For 10 crystals of space group P6_3/mmc we ran PBE calculations in VASP. The table shows the resulting maximum atomic spin moment and formation energy.

| crystal | max. spin moment of an atom (μB) | formation energy (eV/atom) |
|---|---|---|
| GdCuSb | 6.9 | -0.697 |
| Ca3Li10Fe2 | 2.7 | 0.166 |
| Ti2Co3Pt3 | 1.2 | -0.565 |
| Hf4Mn3Cr5 | 0.9 | -0.154 |
| Cr3GeB2 | 0.6 | -0.071 |
| V2Ni3Sb4 | 0.0 | -0.147 |
| BaCo9P5 | 0.0 | -0.634 |
| Ti10V3Ge | 0.0 | -0.040 |
| Hf9Cr3WAs | 0.0 | -0.169 |
| Ta2GaCo3 | 0.0 | -0.283 |

We do not see any clear link between maximum atomic spin moment and formation energy for these crystals.